## The mean nearest-neighbour distance, band gap and effective hole mass of crystals of space group P3m1 that contain sulfur

The table lists the mean nearest-neighbour distance, band gap and effective hole mass of 8 crystals of space group P3m1 that contain sulfur. The values were calculated with PBEsol in Quantum ESPRESSO. The mean atomic mass is not a calculated result. It follows from the chemical formula.

```json
[
  {"crystal": "KLiS2", "mean nearest-neighbour distance (Å)": 2.5481, "mean atomic mass (u)": 27.54, "band gap (eV)": 1.33, "hole mass (mₑ)": 1.1},
  {"crystal": "MgHgS2", "mean nearest-neighbour distance (Å)": 2.4787, "mean atomic mass (u)": 72.25, "band gap (eV)": 0.70, "hole mass (mₑ)": 0.3},
  {"crystal": "Mg3CdSeS3", "mean nearest-neighbour distance (Å)": 2.4656, "mean atomic mass (u)": 45.06, "band gap (eV)": 2.04, "hole mass (mₑ)": 0.6},
  {"crystal": "CaZn2Cd3S6", "mean nearest-neighbour distance (Å)": 2.4351, "mean atomic mass (u)": 58.37, "band gap (eV)": 1.36, "hole mass (mₑ)": 0.6},
  {"crystal": "Zn3Cd3SeS5", "mean nearest-neighbour distance (Å)": 2.3894, "mean atomic mass (u)": 64.39, "band gap (eV)": 1.13, "hole mass (mₑ)": 0.3},
  {"crystal": "Zn5PbS6", "mean nearest-neighbour distance (Å)": 2.3558, "mean atomic mass (u)": 60.54, "band gap (eV)": 0.52, "hole mass (mₑ)": 0.5},
  {"crystal": "Zn6CdHgS8", "mean nearest-neighbour distance (Å)": 2.3483, "mean atomic mass (u)": 60.11, "band gap (eV)": 0.79, "hole mass (mₑ)": 0.4},
  {"crystal": "Zn5HgS6", "mean nearest-neighbour distance (Å)": 2.3295, "mean atomic mass (u)": 59.99, "band gap (eV)": 0.91, "hole mass (mₑ)": 0.5}
]
```

Most crystals with a larger band gap show a lower mean atomic mass. Compare Zn3Cd3SeS5 and Zn6CdHgS8. The band gap is 1.13 eV for Zn3Cd3SeS5 and 0.79 eV for Zn6CdHgS8. The mean atomic mass is 64.39 u for Zn3Cd3SeS5 and 60.11 u for Zn6CdHgS8. So Zn3Cd3SeS5 has the larger band gap but the higher mean atomic mass.

The 3 crystals that contain mercury have a mean band gap of 0.80 eV. The others have a mean of 1.28 eV. The band gap ranges from 0.52 eV for Zn5PbS6 to 2.04 eV for Mg3CdSeS3.

The band gaps from PBEsol are usually smaller than the measured ones.